Elastic constant C12 and volume per atom of crystals with the fluorite structure that contain tin

We calculated the elastic constant C12 and volume per atom of 6 crystals with the fluorite structure that contain tin with r2SCAN, using VASP, and list them in the table. The mean atomic mass in the table is not a result of the calculations but follows directly from the formula.

| crystal | mean atomic mass (u) | C12 (GPa) | volume per atom (Å³) |
|---|---|---|---|
| GeSn2 | 103.3 | 47 | 27.6 |
| SnO2 | 50.2 | 62 | 10.9 |
| AgSn2 | 115.1 | 56 | 25.3 |
| PtSn2 | 144.2 | 84 | 22.6 |
| HgSn2 | 146.0 | 49 | 28.8 |
| IrSn2 | 143.2 | 104 | 21.6 |

Crystals with a higher elastic constant C12 tend to have a smaller volume per atom. One exception is PtSn2, which has a higher elastic constant C12 than SnO2 (84 GPa against 62 GPa) but a larger volume per atom (22.6 Å³ against 10.9 Å³). The largest volume per atom belongs to HgSn2 (28.8 Å³) and the smallest to SnO2 (10.9 Å³).